**Table of formation energy, band gap and volume per atom for crystals of space group P-3m1 that contain iodine**

For each of 9 crystals of space group P-3m1 that contain iodine, the table shows the formation energy, band gap and volume per atom. These figures were computed with PBE, using VASP. PBE usually gives band gaps that are smaller than those measured.

| crystal | formation energy (eV/atom) | band gap (eV) | volume per atom (Å³) |
|---|---|---|---|
| La3C2I | −0.5305 | 0.000 | 25.449 |
| MnTl2CoI6 | −0.4584 | 0.000 | 37.363 |
| Cs2MnCoI6 | −0.8858 | 0.000 | 40.937 |
| Y3C2I | −0.7172 | 0.340 | 21.020 |
| Cs2RbSn3I9 | −1.0504 | 0.459 | 49.446 |
| Cs2MnNiI6 | −0.9221 | 0.566 | 40.852 |
| Cs2RbPb3I9 | −1.1137 | 1.479 | 52.157 |
| Cs3Sb2I9 | −1.0389 | 1.553 | 49.418 |
| CsInI2 | −1.0875 | 2.346 | 51.837 |

Compare Cs2RbSn3I9 and Cs3Sb2I9. Their formation energies nearly match at −1.0504 eV/atom and −1.0389 eV/atom, while their band gaps are 0.459 eV and 1.553 eV. The band gap mostly runs against the formation energy. A higher formation energy usually comes with a smaller band gap.

Compare Y3C2I with Cs2MnCoI6. With −0.7172 eV/atom against −0.8858 eV/atom, Y3C2I has the higher formation energy. Its band gap, however, is larger, at 0.340 eV against 0.000 eV. Splitting the table helps here. The 6 crystals that contain caesium have a mean band gap of 1.067 eV, the others one of 0.113 eV.